Calculated minimum direct gaps for crystals that contain nitrogen

This table contains calculated values of the minimum direct gaps for 20 crystals that contain nitrogen. The calculations were made with LDA in FLEUR MaX-R8.1. Prior to these calculations, the structures had been relaxed with PBE. Values of the mean atomic mass derive from the formula rather than from the calculations. No statement on whether these crystals can be made is implied by the calculations. Some of them have not been made and exist only on paper.

| crystal | structure | minimum direct gap (eV) | mean atomic mass (u) |
|---|---|---|---|
| Y3AlN4 | R-3m | 1.1 | 43.7 |
| Y2ScInN4 | I-4m2 | 0.7 | 49.2 |
| SiGe5N8 | R-3m | 2.0 | 35.9 |
| B2PN | R3m | 1.4 | 16.7 |
| Sc5In2N7 | R-3m | 0.9 | 39.5 |
| ScAlN2 | P3m1 | 3.1 | 25.0 |
| GaN | NiAs type | 1.3 | 41.9 |
| ScAlN2 | R-3m | 2.5 | 25.0 |
| YScInN3 | I4mm | 0.6 | 48.5 |
| YAl2N3 | P-3m1 | 1.4 | 30.8 |
| Sc3AlIn2N6 | C2/m | 1.8 | 39.6 |
| YAl3N4 | Pm-3m | 1.2 | 28.2 |
| Y2GaInN4 | I-4m2 | 1.5 | 52.3 |
| ScInN2 | R3m | 0.9 | 46.9 |
| YGa2N3 | P-3m1 | 1.2 | 45.1 |
| Sc4AlInN6 | C2/m | 1.0 | 33.8 |
| MgZrN2 | R-3m | 2.0 | 35.9 |
| Al2Ga3N5 | I-4m2 | 2.3 | 33.3 |
| Lu2In3N5 | Immm | 0.3 | 76.4 |
| ScBN2 | P3m1 | 2.0 | 20.9 |

Where the minimum direct gap is larger, the mean atomic mass is usually lower. An exception is Y2GaInN4: its minimum direct gap is larger than that of Sc5In2N7 (1.5 eV against 0.9 eV), yet its mean atomic mass is higher (52.3 u against 39.5 u). The largest minimum direct gap in the table is found for ScAlN2 (P3m1) (3.1 eV), the smallest for Lu2In3N5 (0.3 eV).